## Calculated values of volume per atom and density for crystals of three elements

Listed below are 12 crystals of three elements. For each, the volume per atom and density were obtained by calculation with PBEsol in VASP.

| crystal | structure | volume per atom (Å³) | density (g/cm³) |
|---|---|---|---|
| BaTeO3 | P2_1/m | 18.1 | 5.734 |
| WMo3O8 | P2/m | 10.9 | 7.631 |
| Ni3Pt3P2 | P-4m2 | 12.7 | 13.490 |
| MgCd3S4 | Pm | 24.2 | 4.197 |
| Ta2TeSe2 | Pm | 20.9 | 10.285 |
| Sc2Hg3Sb4 | P-43m | 31.1 | 7.002 |
| ZrHfO | P2/m | 15.3 | 10.322 |
| Ti3GeO8 | Cm | 11.2 | 4.248 |
| GaIn2Sb3 | P3m1 | 32.6 | 5.637 |
| Ge2SeS3 | R-3m | 20.0 | 4.426 |
| BaHgBi | P-6m2 | 35.1 | 8.627 |
| TiAlCu6 | Pmm2 | 12.2 | 7.754 |

- Of all crystals listed, BaHgBi has the largest volume per atom (35.1 Å³) and WMo3O8 the smallest (10.9 Å³).
- For the crystals in the table, the density does not follow the volume per atom in any evident way.
- The relation used here is density = mean atomic mass / volume per atom. A mass in u divided by a volume in Å³ yields g/cm³ after multiplication by 1.6605.
- The mean volume per atom is 13.9 Å³ over the 4 crystals that contain oxygen and 23.6 Å³ over the remaining ones.